### Ionisation energy, band gap and electron affinity of selected films that contain oxygen

We report the ionisation energy, band gap and electron affinity of 6 films that contain oxygen. All values were obtained from HSE06+D3(BJ) calculations performed with the unnamed plane-wave code. The crystal structures entering these calculations had been optimized with PBE.

\begin{tabular}{lrrrrr}
\hline
crystal & crystal structure & film & ionisation energy (eV) & band gap (eV) & electron affinity (eV) \\
\hline
HfO2(001) & P2\_1/c & 10.6 Å & 8.210 & 5.85 & 2.4 \\
NaNbO3(10-11) & R-3 & 13.4 Å & 7.609 & 5.34 & 2.3 \\
ScInCdO4(11-20) & R3m & 5.2 Å & 6.202 & 2.62 & 3.6 \\
GaCuO2(10-10) & P6\_3/mmc & 13.1 Å & 5.844 & 1.92 & 3.9 \\
InCuO2(11-20) & R-3m & 5.0 Å & 5.243 & 1.36 & 3.9 \\
Rb2SnO2(100) & P2\_12\_12\_1 & 8.8 Å & 2.990 & 2.34 & 0.6 \\
\hline
\end{tabular}

Among the crystals considered, HfO2(001) has the largest band gap (5.85 eV), while InCuO2(11-20) has the smallest (1.36 eV). With some exceptions, the crystals with a larger band gap also show a higher ionisation energy. A counterexample is given by Rb2SnO2(100) and GaCuO2(10-10). With a band gap of 2.34 eV, Rb2SnO2(100) exceeds GaCuO2(10-10) (1.92 eV) in this respect, but its ionisation energy, 2.990 eV, is lower than the 5.844 eV found for GaCuO2(10-10).